**Computed values of maximum atomic spin moment, distance to the site's neighbours, change in volume per atom and density of states near the Fermi level for point defects in crystals that contain iron**

The following table gives 9 point defects in crystals that contain iron together with their maximum atomic spin moment, distance to the site's neighbours, change in volume per atom and density of states near the Fermi level, as obtained from r2SCAN+rVV10 calculations run in the unnamed code.

| crystal | crystal structure | defect | max. spin moment of an atom (μB) | mean distance to neighbours (Å) | change in volume (%) | DOS within 0.4 eV of the Fermi level (states/eV per atom) |
|---|---|---|---|---|---|---|
| Fe2B | I4/mcm | C-doped, cell of 24 atoms | 2.509 | 2.16 | -0.341 | 0.5 |
| FeSi | CsCl type | Co-doped, cell of 32 atoms | 0.915 | 2.36 | 0.236 | 0.2 |
| Fe | bcc | Si-doped, cell of 32 atoms | 2.780 | 2.47 | -0.991 | 0.7 |
| FeCo2Si | Heusler | Zn-doped, cell of 32 atoms | 3.146 | 2.47 | 1.222 | 0.4 |
| Fe4Co3Ni | Im-3m | Zn-doped, cell of 32 atoms | 3.103 | 2.48 | 0.790 | 0.6 |
| Fe3Ge | Fm-3m | Ga-doped, cell of 32 atoms | 2.682 | 2.49 | 0.187 | 0.8 |
| FeNi3 | Cu3Au type | Re-doped, cell of 32 atoms | 3.273 | 2.50 | 0.930 | 0.7 |
| AlFeCo2 | Heusler | Mn-doped, cell of 32 atoms | 3.338 | 2.52 | 1.495 | 0.3 |
| FeCo2Ge | Heusler | Sn-doped, cell of 32 atoms | 3.155 | 2.54 | 1.786 | 0.3 |

At one end of the range is Mn-doped AlFeCo2, whose maximum atomic spin moment is largest in the table at 3.338 μB, and at the other end is Co-doped FeSi, whose maximum atomic spin moment is smallest, at 0.915 μB. Crystals with a larger distance to the site's neighbours tend to have a larger maximum atomic spin moment as well, although the trend is not strict. Look at Ga-doped Fe3Ge and Zn-doped FeCo2Si to see that the rule is not strict: Ga-doped Fe3Ge has a larger distance to the site's neighbours (2.49 Å against 2.47 Å), but a smaller maximum atomic spin moment (2.682 μB against 3.146 μB). Taking the mean maximum atomic spin moment of the 4 crystals that contain cobalt gives 3.186 μB, and the same mean for all the others gives 2.432 μB.